**Results for crystals of space group Fm-3m: longitudinal speed of sound, Debye temperature and elastic constant C11**

Using the unnamed code at the r2SCAN level, we obtain the longitudinal speed of sound, Debye temperature and elastic constant C11 of 8 crystals of space group Fm-3m, listed in the table.

```
crystal     longitudinal speed of sound (km/s)  elastic Debye temperature (K)  C11 (GPa)
Ba2AlOsSe6                               3.930                         220.70       98.2
BaSrTi2O6                                7.856                         662.22      332.1
Ca2LiReO6                                6.021                         500.86      183.9
Cs2SeBr6                                 2.207                         126.78       18.3
K2SeBr6                                  2.641                         151.99       22.4
CoPt7                                    4.277                         271.34      332.5
MnFePt6                                  4.428                         300.27      315.0
Rb2SeBr6                                 2.438                         141.17       21.1
```

CoPt7 has the highest elastic constant C11 in the table (332.5 GPa), and Cs2SeBr6 has the lowest elastic constant C11 (18.3 GPa). Crystals with a higher elastic constant C11 mostly have a higher longitudinal speed of sound as well. A comparison of CoPt7 and Ca2LiReO6 runs against this tendency. CoPt7 has the higher elastic constant C11 of the two (332.5 GPa against 183.9 GPa), while its longitudinal speed of sound (4.277 km/s) is lower than that of Ca2LiReO6 (6.021 km/s). The elastic constant C11 barely separates BaSrTi2O6 (332.1 GPa) from CoPt7 (332.5 GPa), while the longitudinal speed of sound does: 7.856 km/s against 4.277 km/s.